A table of films with (100) faces that contain germanium and their ionisation energy, electron affinity and minimum direct gap

Below are calculated ionisation energy, electron affinity and minimum direct gap for 15 films with (100) faces that contain germanium. The calculations used PBEsol and ran in VASP.

<table>
<tr><th>crystal</th><th>crystal structure</th><th>film</th><th>ionisation energy (eV)</th><th>electron affinity (eV)</th><th>minimum direct gap (eV)</th></tr>
<tr><td>GeSn4Te5(100)</td><td>I4</td><td>14.7 Å</td><td>4.32</td><td>3.886</td><td>0.45</td></tr>
<tr><td>SiGe5(100)</td><td>Imm2</td><td>8.0 Å, H-capped</td><td>4.46</td><td>3.389</td><td>1.13</td></tr>
<tr><td>SiGe(100)</td><td>Pmma</td><td>9.8 Å, H-capped</td><td>4.50</td><td>3.511</td><td>1.03</td></tr>
<tr><td>Si3Ge2Sn(100)</td><td>Imm2</td><td>6.0 Å, H-capped</td><td>4.51</td><td>3.502</td><td>1.01</td></tr>
<tr><td>Si2Ge(100)</td><td>C2/m</td><td>11.7 Å, H-capped</td><td>4.54</td><td>3.670</td><td>0.87</td></tr>
<tr><td>Si3Ge(100)</td><td>Pmn2_1</td><td>7.8 Å, H-capped</td><td>4.63</td><td>3.529</td><td>1.10</td></tr>
<tr><td>Si2GeC(100)</td><td>Pmn2_1</td><td>6.7 Å</td><td>4.89</td><td>4.550</td><td>0.76</td></tr>
<tr><td>Zn2GeSnAs4(100)</td><td>I-4</td><td>8.6 Å</td><td>4.91</td><td>4.678</td><td>0.45</td></tr>
<tr><td>Si3GeC2(100)</td><td>Imm2</td><td>6.2 Å</td><td>5.18</td><td>4.787</td><td>0.56</td></tr>
<tr><td>HgGeSe2(100)</td><td>Pmn2_1</td><td>3.9 Å</td><td>5.53</td><td>5.289</td><td>0.58</td></tr>
<tr><td>Li2GePbS4(100)</td><td>I-42m</td><td>16.2 Å</td><td>6.19</td><td>4.288</td><td>2.05</td></tr>
<tr><td>CaLi2GeO4(100)</td><td>I-42m</td><td>5.1 Å</td><td>6.93</td><td>3.457</td><td>3.47</td></tr>
<tr><td>SiGeO4(100)</td><td>Pmn2_1</td><td>4.2 Å</td><td>7.28</td><td>6.940</td><td>0.34</td></tr>
<tr><td>GeO2(100)</td><td>P4_32_12</td><td>7.5 Å</td><td>7.57</td><td>5.104</td><td>2.46</td></tr>
<tr><td>GeSnO4(100)</td><td>–</td><td>10 Å, O at the surface</td><td>7.76</td><td>7.115</td><td>0.65</td></tr>
</table>

Sort the crystals by electron affinity, and the ionisation energy mostly climbs along with it. Not every crystal fits. GeSn4Te5(100) has a larger electron affinity than CaLi2GeO4(100), 3.886 eV against 3.457 eV. Yet its ionisation energy is lower, 4.32 eV against 6.93 eV.